## Lattice parameter c, volume per atom and density of states near the Fermi level of crystals of the NiAs type

I ran 7 crystals of the NiAs type through GPAW at the RPBE level. The table gives their lattice parameter c, volume per atom and density of states near the Fermi level. The mean atomic mass follows from the formula alone. The calculations don't give it.

```
crystal  c (Å)  volume per atom (Å³)  DOS within 0.2 eV of the Fermi level (states/eV per atom)  mean atomic mass (u)
PtPb      5.59                 23.58                                                      0.534                   201
PtBi      5.61                 24.08                                                      0.511                   202
PtSb      5.60                 21.79                                                      0.496                   158
IrSn      5.68                 20.18                                                      0.421                   155
PtSn      5.54                 21.25                                                      0.402                   157
InP       6.66                 22.08                                                      0.373                    73
ZrN       5.51                 12.23                                                      0.279                    53
```

Of all these crystals, PtBi has the largest volume per atom and ZrN the smallest. The values are 24.08 Å³ and 12.23 Å³. There is a rough trend. A larger volume per atom mostly comes with a higher mean atomic mass.

Compare InP with PtSn. InP has a larger volume per atom (22.08 Å³ against 21.25 Å³). Its mean atomic mass, though, is lower: 73 u against 157 u. The volume per atom is almost equal for PtSb (21.79 Å³) and InP (22.08 Å³). The mean atomic mass is not. It is 158 u for PtSb and 73 u for InP. The 4 crystals that contain platinum have a mean volume per atom of 22.67 Å³. The others average 18.16 Å³. Measured volumes are usually a little smaller than those from RPBE. So the densities here are likely a little low.